Computed surface energy and ionisation energy for films that contain thorium

The table lists surface energy and ionisation energy for 15 films that contain thorium, calculated with PBEsol in the unnamed code.

\begin{tabular}{lrrrr}
\hline
crystal & crystal structure & film & surface energy (J/m²) & ionisation energy (eV) \\
\hline
ThPdSn(110) & half-Heusler & 9.5 Å & 1.47 & 3.5 \\
Th2CeO6(001) & Immm & 5.8 Å & 1.41 & 4.2 \\
ThCo2As2(100) & P4/nmm & 4.1 Å & 1.26 & 4.1 \\
ThAgPO(100) & P4/nmm & 4.0 Å & 1.24 & 4.0 \\
ThSeO(100) & P4/nmm & 6.0 Å & 1.22 & 4.7 \\
ThSO(100) & P4/nmm & 9.8 Å & 1.20 & 4.8 \\
ThSiO4(110) & I4\_1/amd & 10.1 Å & 1.16 & 7.1 \\
ThGeO4(001) & I4\_1/a & 8.6 Å & 1.01 & 6.8 \\
ThHfSi2O8(100) & I-4m2 & 3.4 Å & 0.94 & 7.0 \\
ThSbTe(100) & P4/nmm & 8.8 Å & 0.82 & 4.2 \\
ThTi2O6(010) & C2/m & 3.8 Å & 0.79 & 7.0 \\
ThS2(001) & Pnma & 12.8 Å & 0.72 & 5.2 \\
ThBaTe4(110) & C2/m & 5.7 Å & 0.52 & 5.1 \\
ThNa2F6(10-10) & P-62m & 5.2 Å & 0.30 & 7.6 \\
ThCl4(110) & I4\_1/amd & 9.0 Å & 0.29 & 8.2 \\
\hline
\end{tabular}

As a rule, the ionisation energy is lower in crystals whose surface energy is higher. ThSiO4(110) and ThBaTe4(110) break the pattern. Surface energy: 1.16 J/m² for ThSiO4(110), 0.52 J/m² for ThBaTe4(110). Ionisation energy: 7.1 eV for ThSiO4(110), 5.1 eV for ThBaTe4(110), so the ionisation energy of ThSiO4(110) is higher.

Likewise, ThSO(100) does not follow the tendency when set against ThSbTe(100). Its surface energy is higher (1.20 J/m² compared with 0.82 J/m²), and still its ionisation energy is higher (4.8 eV compared with 4.2 eV). Ionisation energy ranges from 3.5 eV for ThPdSn(110) to 8.2 eV for ThCl4(110).